This table gives maximum gap near the Fermi level, distance to the site's neighbours and change in volume per atom for 11 cadmium-doped crystals. None of these values are measured. They come from r2SCAN calculations carried out in VASP.

| crystal | crystal structure | defect | max. gap near the Fermi level (eV) | mean distance to neighbours (Å) | change in volume (%) |
|---|---|---|---|---|---|
| HfZn2SnO6 | R3 | Cd-doped, cell of 40 atoms | 3.2 | 2.162 | 1.49 |
| Sc2Ga2InN5 | R3m | Cd-doped, cell of 40 atoms | 2.0 | 2.306 | 1.88 |
| ZnSiAs2 | I-42d | Cd-doped, cell of 32 atoms | 1.4 | 2.584 | 1.47 |
| NaIO2F2 | Cmcm | Cd-doped, cell of 24 atoms | 2.8 | 2.252 | 1.13 |
| InP | zinc blende | Cd-doped, cell of 32 atoms | 1.0 | 2.559 | -0.17 |
| LaAlO3 | R-3c | Cd-doped, cell of 40 atoms | 4.1 | 2.691 | -0.57 |
| MgCO3 | R-3c | Cd-doped, cell of 40 atoms | 5.4 | 2.265 | 3.26 |
| AlGaSbAs | Pmm2 | Cd-doped, cell of 32 atoms | 0.4 | 2.694 | 1.00 |
| ZnGeO3 | R-3 | Cd-doped, cell of 40 atoms | 3.0 | 2.145 | 2.06 |
| BP | zinc blende | Cd-doped, cell of 54 atoms | 0.8 | 2.303 | 3.38 |
| TlBiSeS | R3m | Cd-doped, cell of 28 atoms | 0.6 | 2.887 | -1.45 |

The distance to the site's neighbours and the change in volume per atom tend to move in opposite directions here: a larger distance to the site's neighbours usually comes with a smaller change in volume per atom. The trend does not hold for Cd-doped Sc2Ga2InN5 and Cd-doped NaIO2F2. The distance to the site's neighbours is 2.306 Å for Cd-doped Sc2Ga2InN5 and 2.252 Å for Cd-doped NaIO2F2, while the change in volume per atom is 1.88 % and 1.13 % respectively, so the change in volume per atom of Cd-doped Sc2Ga2InN5 is larger. The same kind of deviation appears when Cd-doped BP is compared with Cd-doped HfZn2SnO6. The distance to the site's neighbours is larger for Cd-doped BP than for Cd-doped HfZn2SnO6, at 2.303 Å and 2.162 Å respectively, whereas the change in volume per atom is larger for Cd-doped BP than for Cd-doped HfZn2SnO6, at 3.38 % against 1.49 %. Looking at the change in volume per atom column, the largest value is 3.38 % for Cd-doped BP and the smallest is -1.45 % for Cd-doped TlBiSeS. Compare Cd-doped NaIO2F2 and Cd-doped MgCO3. Their distances to the site's neighbours are almost equal, 2.252 Å and 2.265 Å, while the change in volume per atom is 1.13 % for Cd-doped NaIO2F2 and 3.26 % for Cd-doped MgCO3.